Calculated formation energy and volume per atom, crystals that contain sodium

Runs in SevenNet with SevenNet-l3i5 gave the formation energy and volume per atom of the 18 crystals that contain sodium listed in the table. The column for mean atomic mass came from the chemical formula alone, not from any calculation.

| crystal | formation energy (eV/atom) | volume per atom (Å³) | mean atomic mass (u) |
|---|---|---|---|
| NaInSe (P4/mmm) | −0.48 | 33.10 | 72.26 |
| NaMgF3 (Pnma) | −3.28 | 11.70 | 20.86 |
| NaTa3O8 (Pmmn) | −2.74 | 14.78 | 57.82 |
| NaZn13 (Fm-3c) | −0.06 | 16.57 | 62.35 |
| NaCdO2 (R-3m) | −0.98 | 13.40 | 41.85 |
| NaLi3B4O8 (P1) | −2.34 | 10.92 | 13.44 |
| Na3SbS4 (I-43m) | −0.77 | 23.56 | 39.87 |
| Na2SeO4 (Fddd) | −1.36 | 14.63 | 26.99 |
| Na4MgTe2Cl2 (I4/mmm) | −1.21 | 25.99 | 49.15 |
| NaLiNb4O10 (C2/m) | −2.37 | 12.71 | 35.10 |
| Na3HF2 (C2/m) | −1.88 | 13.06 | 18.00 |
| Na4ZnTe2Cl2 (I4/mmm) | −1.08 | 27.70 | 53.72 |
| Na2GeO3 (Cmc2_1) | −1.80 | 14.41 | 27.77 |
| Na2SiO3 (Cmc2_1) | −2.36 | 13.30 | 20.34 |
| K2NaAlF6 (Fm-3m) | −3.25 | 14.05 | 24.22 |
| NaIn (Fd-3m) | −0.17 | 26.28 | 68.91 |
| NaNbAl2O6 (P4mm) | −2.30 | 12.99 | 26.59 |
| Na6CO (P-6m2) | 0.10 | 17.73 | 20.74 |

The table showed a tendency for the volume per atom to be larger in crystals whose mean atomic mass was higher. NaCdO2 and Na6CO were one exception. Although NaCdO2 had the higher mean atomic mass (41.85 u, against 20.74 u for Na6CO), its volume per atom of 13.40 Å³ was smaller than the 17.73 Å³ of Na6CO.